The following table gathers 9 crystals of three elements, together with their band gaps as calculated at the PW91 level in SIESTA 5.4.2. Before these calculations, all structures were relaxed with a different method, PBE+D3(BJ). The mean atomic mass is included for comparison. It follows from the formula rather than from any calculation.

| crystal | band gap (eV) | mean atomic mass (u) |
|---|---|---|
| ScH3O3 (P2_1/c) | 4.87 | 13.71 |
| GaH3O3 (P2_1/c) | 4.03 | 17.25 |
| MoSeS (P3m1) | 0.59 | 68.99 |
| Mo2TeSe3 (P3m1) | 0.39 | 92.74 |
| MoSeS (P-3m1) | 0.16 | 68.99 |
| Re2TeSe3 (P3m1) | 0.00 | 122.82 |
| Nb2TeSe3 (P3m1) | 0.00 | 91.72 |
| PtSn2Se6 (P-3m1) | 0.00 | 100.70 |
| VGaTe4 (P2/m) | 0.00 | 105.18 |

There is a general tendency in the table for the mean atomic mass to decrease as the band gap increases. Not every pair follows the trend. Compare Mo2TeSe3 and MoSeS (P-3m1): the band gap is 0.39 eV for Mo2TeSe3 and 0.16 eV for MoSeS (P-3m1), while the mean atomic mass is 92.74 u and 68.99 u, so here the mean atomic mass is higher for the crystal whose band gap is larger. The 6 crystals that contain selenium have a mean band gap of 0.19 eV, while the others average 2.97 eV.